Table of mean nearest-neighbour distance and density, calculated with GFN1-xTB in tblite, covering 14 crystals that contain oxygen. The column of mean atomic mass was worked out from the formulae, not calculated.

<table>
<tr><th>crystal</th><th>structure</th><th>mean atomic mass (u)</th><th>mean nearest-neighbour distance (Å)</th><th>density (g/cm³)</th></tr>
<tr><td>Ti2O</td><td>CdI2 type</td><td>37.2</td><td>2.16</td><td>4.9</td></tr>
<tr><td>TiO</td><td>Pm-3m</td><td>31.9</td><td>2.02</td><td>4.8</td></tr>
<tr><td>RuO2</td><td>I4_1/amd</td><td>44.4</td><td>1.98</td><td>6.0</td></tr>
<tr><td>Ga3InO6</td><td>R32</td><td>42.0</td><td>1.95</td><td>6.3</td></tr>
<tr><td>AlGa3O6</td><td>R32</td><td>33.2</td><td>1.94</td><td>5.3</td></tr>
<tr><td>Ru3PbO8</td><td>C2/m</td><td>53.2</td><td>1.93</td><td>7.5</td></tr>
<tr><td>IrRu3O8</td><td>C2/m</td><td>52.0</td><td>1.90</td><td>8.0</td></tr>
<tr><td>ScGa3O6</td><td>R-3</td><td>35.0</td><td>1.89</td><td>5.7</td></tr>
<tr><td>TiGa2O5</td><td>C2/c</td><td>33.4</td><td>1.89</td><td>5.6</td></tr>
<tr><td>TiRu3O8</td><td>C2/m</td><td>39.9</td><td>1.87</td><td>6.5</td></tr>
<tr><td>AlGa3O6</td><td>Cm</td><td>33.2</td><td>1.87</td><td>5.0</td></tr>
<tr><td>Ga4SnO8</td><td>C2/m</td><td>40.4</td><td>1.86</td><td>5.8</td></tr>
<tr><td>TiRu3O8</td><td>P2/m</td><td>39.9</td><td>1.86</td><td>6.5</td></tr>
<tr><td>Ga2SiO5</td><td>Pnma</td><td>30.9</td><td>1.72</td><td>4.2</td></tr>
</table>

Of all entries, IrRu3O8 shows the highest density (8.0 g/cm³) and Ga2SiO5 the lowest (4.2 g/cm³). Most crystals with a higher mean atomic mass have a higher density too, but the trend is not strict. Against the trend, RuO2 has a density of 6.0 g/cm³, lower than the 6.5 g/cm³ of TiRu3O8 (C2/m), even though its mean atomic mass of 44.4 u is higher than the 39.9 u of TiRu3O8 (C2/m). Although its atoms are heavier, RuO2 is less dense than TiRu3O8 (C2/m) because its volume per atom is larger, 12.182 Å³ compared with 10.178 Å³. For the 5 entries that contain ruthenium, the mean density comes to 6.9 g/cm³, against 5.3 g/cm³ for the others.